In the following table, 16 point defects in crystals that contain tantalum are compared by their distance to the site's neighbours and change in volume per atom, each value calculated with MACE-MPA-0+D3(BJ) in MACE.

| crystal | crystal structure | defect | mean distance to neighbours (Å) | change in volume (%) |
|---|---|---|---|---|
| TaBO4 | I4_1/amd | Si-doped, cell of 36 atoms | 1.5948 | 2.739 |
| TaNbV2O10 | Pm | 5% N | 1.6042 | 0.612 |
| ScTaSi2O8 | I-4m2 | In-doped, cell of 36 atoms | 1.9874 | 5.966 |
| Ta2O5 | Cmmm | 12.5% Pd | 1.9914 | -0.413 |
| Ta3NbO10 | Cm | 10% N | 2.0143 | 0.397 |
| LiTaO3 | R-3 | 25% W | 2.0154 | 0.499 |
| TaAlO4 | Pbcn | Nb-doped, cell of 48 atoms | 2.0224 | 0.149 |
| TaNbO5 | Pmn2_1 | N-doped, cell of 28 atoms | 2.0312 | 0.256 |
| LaYTa2O8 | P2 | Nb-doped, cell of 24 atoms | 2.0584 | -0.067 |
| YTaO4 | P2_1 | H-doped, cell of 24 atoms | 2.1059 | -0.622 |
| Ta2VO6 | P4_2/mnm | Nb-doped, cell of 36 atoms | 2.1176 | 0.572 |
| TaNbN2 | Cm | Mo-doped, cell of 32 atoms | 2.2153 | -0.439 |
| Ta3S5 | P1 | Mo-doped, cell of 32 atoms | 2.4234 | -0.651 |
| TaCuS3 | Pnma | W-doped, cell of 40 atoms | 2.5235 | -1.143 |
| TaAs | I4_1md | P-doped, cell of 36 atoms | 2.5379 | -0.617 |
| TaAs2 | C2/m | 25% Nb | 2.8335 | -0.269 |

In most cases, a crystal with a larger distance to the site's neighbours has a smaller change in volume per atom. Nb-doped Ta2VO6 and Ta2O5 with 12.5% Pd run against this tendency: the distance to the site's neighbours of Nb-doped Ta2VO6 is larger (2.1176 Å against 1.9914 Å), yet its change in volume per atom is larger (0.572 % against -0.413 %). Further, the change in volume per atom of TaAs2 with 25% Nb (-0.269 %) is larger than that of H-doped YTaO4 (-0.622 %), even though TaAs2 with 25% Nb has the larger distance to the site's neighbours of the two, with 2.8335 Å against 2.1059 Å. For In-doped ScTaSi2O8, the distance to the site's neighbours is 1.9874 Å and the change in volume per atom is 5.966 %. For Ta2O5 with 12.5% Pd, the distance to the site's neighbours is nearly the same at 1.9914 Å, while the change in volume per atom is clearly different at -0.413 %. Averaged over the 11 crystals that contain oxygen, the distance to the site's neighbours is 1.9585 Å. For the remaining crystals the mean is 2.5067 Å. The distance to the site's neighbours spans from 1.5948 Å for Si-doped TaBO4 up to 2.8335 Å for TaAs2 with 25% Nb.